**Densities of states near the Fermi level in crystals of four elements**

The following table contains the densities of states near the Fermi level of 9 crystals of four elements. None of the values are measured. They were obtained from calculations with PBEsol in GPAW 26.7.0. All structures had first been relaxed using PBE, and these calculations start from the relaxed geometries. The mean atomic mass is not a result of the calculations. It follows directly from the chemical formula.

| crystal | structure | DOS within 0.2 eV of the Fermi level (states/eV per atom) | mean atomic mass (u) |
|---|---|---|---|
| Sr2TaSnO6 | C2/m | 0.2 | 57.09 |
| Na2GePbS4 | C2/m | 0.2 | 56.76 |
| SrCaTa2O6 | P4/mmm | 0.2 | 58.56 |
| CoNiRuSi6 | I4mm | 0.4 | 43.02 |
| Mo3GeSnC3 | P3m1 | 0.5 | 64.40 |
| HfFePdSi2 | I-4m2 | 0.5 | 79.39 |
| Ni3Ag2PdSn2 | Pm | 0.6 | 91.96 |
| ZrHfPdP | P2_1/m | 0.7 | 101.78 |
| Co3W3Si2Ge | P-6 | 1.1 | 95.24 |

- As a rule, though not without exceptions, the crystals whose mean atomic mass is higher are also those whose density of states near the Fermi level is higher.
- The comparison of Sr2TaSnO6 with CoNiRuSi6 runs against this pattern. Although Sr2TaSnO6 has a higher mean atomic mass (57.09 u versus 43.02 u), its density of states near the Fermi level of 0.2 states/eV per atom is lower than that of CoNiRuSi6 (0.4 states/eV per atom).
- The 3 crystals that contain silicon have a mean density of states near the Fermi level of 0.7 states/eV per atom, compared with 0.4 states/eV per atom for the others.